Calculated longitudinal speed of sound, maximum zone-centre phonon frequency without LO shift and elastic constant C33 of crystals of space group I-4m2

The table below lists the longitudinal speed of sound, maximum zone-centre phonon frequency without LO shift and elastic constant C33 of 8 crystals of space group I-4m2. All values were calculated with SevenNet-0 in SevenNet 0.13.0.

| crystal | longitudinal speed of sound (km/s) | max. phonon at Γ, no LO shift (cm⁻¹) | C33 (GPa) |
|---|---|---|---|
| Hg3Se2S | 2.8 | 210.7 | 51 |
| Cd5TeSe2S2 | 3.4 | 241.2 | 56 |
| SrMnNiAs2 | 3.7 | 218.4 | 57 |
| CoNiCuRu | 5.1 | 227.3 | 222 |
| ZrCoNiSi2 | 6.1 | 471.1 | 262 |
| NbSi2BiO8 | 6.7 | 996.8 | 371 |
| LaTaSi2O8 | 6.7 | 1016.1 | 388 |
| LuTaSiGeO8 | 6.5 | 884.8 | 430 |

On the whole, the longitudinal speed of sound increased with the maximum zone-centre phonon frequency without LO shift, so that crystals with a higher maximum zone-centre phonon frequency without LO shift mostly had a higher longitudinal speed of sound. An exception to this tendency was Cd5TeSe2S2: its maximum zone-centre phonon frequency without LO shift was higher than that of SrMnNiAs2 (241.2 cm⁻¹ against 218.4 cm⁻¹), yet its longitudinal speed of sound was lower (3.4 km/s against 3.7 km/s). Of the crystals in the table, LaTaSi2O8 had the highest maximum zone-centre phonon frequency without LO shift, at 1016.1 cm⁻¹, and Hg3Se2S the lowest, at 210.7 cm⁻¹.